Using VASP 6.6.1 at the r2SCAN level, we calculated the band gap and volume per atom of 13 crystals of space group Cm that contain phosphorus. The results are tabulated below. Unlike the other columns, the mean atomic mass requires no calculation, as it is fixed by the formula.

```
crystal       mean atomic mass (u)  band gap (eV)  volume per atom (Å³)
Ga5InP6                       54.1            1.7                  21.1
AlGa2InP4                     50.6            1.5                  21.6
WMoAsP3                       74.6            0.0                  15.3
TaNbAsP                       94.9            0.0                  16.6
NbWAs2P2                      81.4            0.0                  16.6
Al4GaB3P8                     28.6            1.1                  17.0
AlIn2BP4                      48.9            0.5                  20.4
Al2In2BP5                     44.9            1.0                  20.3
In2PN                         68.7            0.0                  20.2
Nb4AsP3                       67.4            0.0                  16.3
Ga2In2AsP3                    67.1            1.1                  23.4
InB5P6                        29.6            0.0                  13.7
Al2GaInAs2P2                  56.3            1.3                  22.9
```

Ga2In2AsP3 tops the table for volume per atom with 23.4 Å³, while InB5P6 comes last with 13.7 Å³. Crystals with a larger volume per atom generally have a larger band gap as well, although the trend is not without exceptions. The tendency does not hold for Ga2In2AsP3 and Ga5InP6. The volume per atom is 23.4 Å³ for Ga2In2AsP3 and 21.1 Å³ for Ga5InP6, while the band gap is 1.1 eV and 1.7 eV respectively, so the band gap of Ga2In2AsP3 is smaller. Although the volume per atom of Al2In2BP5 (20.3 Å³) is close to that of In2PN (20.2 Å³), their band gap differs markedly: 1.0 eV against 0.0 eV. For the 8 entries that contain indium, the mean volume per atom comes to 20.4 Å³. For all other entries it is 16.4 Å³.